**Crystals of space group Pm compared by bulk modulus and minimum optical phonon frequency**

Below are 6 crystals of space group Pm with their bulk modulus and minimum optical phonon frequency. The values come from PET-OMat-S calculations in UPET 0.3.1.

| crystal | bulk modulus (GPa) | min. optical phonon at Γ (cm⁻¹) |
|---|---|---|
| Ni6PtIrSi8 | 171.4 | 74.1 |
| CoNi2RuGe4 | 149.9 | 98.3 |
| Co8Si7Ge | 176.1 | 100.1 |
| Ti3CoSi4 | 148.9 | 117.1 |
| Ni3IrSi4 | 175.7 | 121.5 |
| Ni4Si3Ge | 155.6 | 137.3 |

The minimum optical phonon frequency and the bulk modulus appear unrelated for these crystals. At 137.3 cm⁻¹, the minimum optical phonon frequency of Ni4Si3Ge is the highest in the table. That of Ni6PtIrSi8, 74.1 cm⁻¹, is the lowest.